### Worked example: minimum direct gap, formation energy and density of crystals that contain selenium

For this exercise we calculated the minimum direct gap, formation energy and density of 7 crystals that contain selenium with PBE+D3(BJ), using Quantum ESPRESSO, and collected the results in the table.

```
crystal,minimum direct gap (eV),formation energy (eV/atom),density (g/cm³)
InBi2SbSe6 (R3m),0.3,-0.3877,7.0
In6TeSe4S (Cm),0.8,-0.4575,6.1
Ga7InSe8 (P3m1),0.6,-0.5376,5.1
Ga3InSe3S (P3m1),0.7,-0.5523,5.0
In4SeS3 (P3m1),0.6,-0.5648,4.9
Cd3SeS2 (C2),0.7,-0.5742,6.0
MgAl2Se2S2 (R-3m),2.3,-1.1337,3.2
```

In most cases, the crystal with the higher density also has the higher formation energy. Compare Cd3SeS2 with Ga3InSe3S. Although Cd3SeS2 has the higher density of the two (6.0 g/cm³ against 5.0 g/cm³), its formation energy of −0.5742 eV/atom is lower than the −0.5523 eV/atom of Ga3InSe3S. The formation energy is highest for InBi2SbSe6, at −0.3877 eV/atom, and lowest for MgAl2Se2S2, at −1.1337 eV/atom.